Band gaps of crystals that contain selenium

Using FLEUR MaX-R8.1 at the LDA level, we obtained the band gaps of 8 crystals that contain selenium, as listed below. Structural relaxation had been carried out beforehand with rev-vdW-DF2. The column of mean atomic masses follows from the composition alone and required no calculation.

| crystal | structure | band gap (eV) | mean atomic mass (u) |
|---|---|---|---|
| MoTeSe | P-3m1 | 0.41 | 101 |
| Sb2Te2Se | R-3m | 0.00 | 116 |
| PdSeS | P2_1/c | 0.00 | 72 |
| W2Te2SeS | P3m1 | 0.36 | 122 |
| FeBi2Se4 | R-3m | 0.00 | 113 |
| PbSe | P6_3/mmc | 1.03 | 143 |
| WMoSe4 | P-3m1 | 0.82 | 99 |
| ZrPt2Se6 | P-3m1 | 0.00 | 106 |

Comparing the mean atomic mass with the band gap across the table reveals no clear trend.